We calculate the lattice parameter a, density, density of states near the Fermi level and formation energy of 8 crystals of the WC type with PBEsol, using CP2K, and collect the results in the table below.

```
crystal  a (Å)  density (g/cm³)  DOS within 0.2 eV of the Fermi level (states/eV per atom)  formation energy (eV/atom)
SnC      3.382            7.077                                                      0.481                      1.7485
HfMn     3.023           11.129                                                      0.902                      0.3583
HfGa     3.104           10.846                                                      1.019                     −0.3532
TiTe     3.651            6.935                                                      0.327                     −0.6464
HfTe     3.716           10.921                                                      0.113                     −0.6671
TaS      3.240           11.760                                                      0.593                     −0.8992
VS       3.119            5.353                                                      0.717                     −1.0859
NbS      3.280            6.742                                                      0.592                     −1.1062
```

As the lattice parameter a rises, the density of states near the Fermi level tends to fall. The tendency breaks for HfGa and HfMn. With 3.104 Å against 3.023 Å, the lattice parameter a of HfGa is larger, yet its density of states near the Fermi level (1.019 states/eV per atom) is higher than that of HfMn (0.902 states/eV per atom). The series VS 3.119 Å, NbS 3.280 Å, TaS 3.240 Å replaces one element by the next one down its group. The lattice parameter a does not move in one direction throughout.